Calculated band gaps for a set of crystals of space group F-43m

Listed below are 11 crystals of space group F-43m together with their band gaps. These quantities were computed with AM05, and the calculations were run in Quantum ESPRESSO. Prior to these calculations, the structures were relaxed with PBEsol. The mean atomic mass requires no calculation of the crystal, since it is fixed by the chemical formula.

```
crystal     band gap (eV)  mean atomic mass (u)
Hf5GeN8               0.7                    77
CaRuPbBiO6            0.0                    65
CaTiPbBiO6            0.0                    60
CaScPbBiO6            2.2                    60
CaAlPbBiO6            0.3                    58
GeSn5N8               0.4                    56
BaSrZrNbO6            0.0                    51
MgGa4CdO8             2.3                    39
MgAl4CdO8             3.6                    27
MgZnAl4O8             4.4                    23
Si5GeN8               3.4                    23
```

In general, the band gap tends to be smaller where the mean atomic mass is higher. Hf5GeN8 and BaSrZrNbO6 do not follow the tendency. The mean atomic mass is 77 u for Hf5GeN8 and 51 u for BaSrZrNbO6, so higher for Hf5GeN8, while the band gap of Hf5GeN8 (0.7 eV) is larger than that of BaSrZrNbO6 (0.0 eV).

Another exception concerns CaScPbBiO6, whose mean atomic mass of 60 u is higher than the 56 u of GeSn5N8, while its band gap of 2.2 eV is nonetheless larger than the 0.4 eV of GeSn5N8. Among the crystals in the table, 3 contain magnesium. Their mean band gap is 3.4 eV, compared with 0.9 eV for the remainder. Whether each of these crystals can be made is not settled by calculations of this type, and some have so far been described only on paper.